Computed electron affinity, minimum direct gap and ionisation energy of films that contain zinc

Below are 10 films that contain zinc. Their electron affinity, minimum direct gap and ionisation energy come from PBE calculations carried out in GPAW.

| crystal | crystal structure | film | electron affinity (eV) | minimum direct gap (eV) | ionisation energy (eV) |
|---|---|---|---|---|---|
| Zn2BeTeS2(010) | Imm2 | 7.8 Å | 3.33 | 1.540 | 4.9 |
| HfZnSb2(11-20) | R3m | 4.5 Å | 4.38 | 0.717 | 5.0 |
| HgZnTe2(11-20) | R3m | 9.1 Å | 4.08 | 1.067 | 5.2 |
| ZnCd2Te3(100) | I-4m2 | 9.1 Å | 3.82 | 1.436 | 5.3 |
| ZnAg2SnO4(010) | C2/m | 6.4 Å | 4.96 | 0.445 | 5.4 |
| Zn2TeSe(11-20) | R3m | 4.2 Å | 3.27 | 2.354 | 5.6 |
| MgZn2HgO4(11-20) | P3m1 | 6.7 Å | 4.68 | 1.040 | 5.7 |
| Zn2CdO3(11-20) | P3m1 | 5.1 Å | 4.57 | 1.178 | 5.7 |
| Sr2ZnWO6(010) | P2_1/c | 8.5 Å | 3.50 | 2.288 | 5.8 |
| Zn2CdS3(100) | I-4m2 | 5.9 Å | 3.90 | 1.973 | 5.9 |

Among these crystals, ZnAg2SnO4(010) has the smallest minimum direct gap, 0.445 eV, while that of Zn2TeSe(11-20) is largest, 2.354 eV. Crystals with a larger minimum direct gap mostly have a smaller electron affinity. The tendency does not hold for MgZn2HgO4(11-20) and HfZnSb2(11-20). Although MgZn2HgO4(11-20) has the larger minimum direct gap, 1.040 eV compared with 0.717 eV, its electron affinity of 4.68 eV is larger than the 4.38 eV of HfZnSb2(11-20).